We calculated the ionisation energy and minimum direct gap of 16 films that contain gallium with HSE06@PBE, running the calculations in GPAW. The table gathers the results. The structures used here were relaxed beforehand with PBEsol, another method.

| crystal | crystal structure | film | ionisation energy (eV) | minimum direct gap (eV) |
|---|---|---|---|---|
| GaInN2(010) | Cm | 10.1 Å | 6.2 | 1.8 |
| AlGaInP3(110) | C222_1 | 5.3 Å | 5.0 | 1.7 |
| AlGa2AsP2(11-20) | P3m1 | 7.8 Å | 5.7 | 2.2 |
| LiGaS2(110) | Pna2_1 | 10.1 Å | 6.0 | 3.0 |
| AlGaO3(100) | C2/m | 17.7 Å | 8.4 | 5.2 |
| GaAlN2(11-20) | P3m1 | 9.4 Å | 6.7 | 3.6 |
| AlGaInN3(100) | P2_1 | 14.7 Å | 6.4 | 2.6 |
| GaInSb2(11-20) | – | 9 Å, Sb at the surface | 5.0 | 1.6 |
| Al2GaAs3(100) | I-4m2 | 4.0 Å | 5.9 | 2.5 |
| BaGa2As2(010) | P2_1/c | 9.9 Å | 3.7 | 1.2 |
| GaSb(110) | zinc blende | 8.6 Å | 4.8 | 1.6 |
| GaAlAs2(11-20) | R3m | 12.1 Å | 5.5 | 1.9 |
| Ga2O3(100) | C2/m | 11.9 Å | 8.4 | 4.0 |
| AlGaS3(100) | C2/m | 15.1 Å | 7.0 | 2.0 |
| GaInP2(110) | I-42d | 6.0 Å | 5.7 | 1.4 |
| GaF3(10-10) | R-3c | 5.7 Å | 11.6 | 6.0 |

The highest ionisation energy belongs to GaF3(10-10) (11.6 eV), the lowest to BaGa2As2(010) (3.7 eV). In this table, minimum direct gap and ionisation energy tend to move in the same direction, with a larger minimum direct gap in most cases pairing with a higher ionisation energy.

The trend breaks for LiGaS2(110) and AlGaS3(100): LiGaS2(110) has a larger minimum direct gap (3.0 eV, against 2.0 eV for AlGaS3(100)), but the ionisation energy of LiGaS2(110) is lower, at 6.0 eV against 7.0 eV. AlGaInP3(110) and GaInP2(110) break the trend as well: AlGaInP3(110) has the larger minimum direct gap (1.7 eV against 1.4 eV), yet its ionisation energy of 5.0 eV is lower than the 5.7 eV of GaInP2(110).